## Crystals of two elements: calculated minimum direct gaps

Calculations with LDA in PySCF were carried out for 10 crystals of two elements, and the resulting minimum direct gaps are collected below. Structures relaxed previously with PBE+D3(BJ) were used for these calculations. Mean atomic masses were determined from the formulae and are not outputs of the calculations.

| crystal | structure | mean atomic mass (u) | minimum direct gap (eV) |
|---|---|---|---|
| NbF5 | I4/m | 31.32 | 4.31 |
| P2S3 | P-1 | 31.63 | 1.76 |
| RuS2 | Pa-3 | 55.06 | 0.72 |
| GeS2 | I-42d | 45.58 | 2.30 |
| CuI | zinc blende | 95.22 | 1.08 |
| BP | zinc blende | 20.89 | 3.46 |
| GeS2 | P4_2/nmc | 45.58 | 1.03 |
| Sb2Te3 | Pnma | 125.26 | 0.36 |
| HfS3 | P2_1/m | 68.67 | 1.04 |
| CuI | wurtzite | 95.22 | 1.10 |

Of the crystals listed, NbF5 has the largest minimum direct gap, at 4.31 eV, and Sb2Te3 the smallest, at 0.36 eV. The mean atomic mass and the minimum direct gap tend to move in opposite directions, a higher mean atomic mass usually being accompanied by a smaller minimum direct gap. An exception is seen for CuI (wurtzite) and GeS2 (P4_2/nmc): CuI (wurtzite) has the higher mean atomic mass of the two (95.22 u against 45.58 u), yet its minimum direct gap is larger (1.10 eV against 1.03 eV). For NbF5 (31.32 u) and P2S3 (31.63 u), the mean atomic mass is nearly the same, whereas the minimum direct gap is 4.31 eV for the former and 1.76 eV for the latter.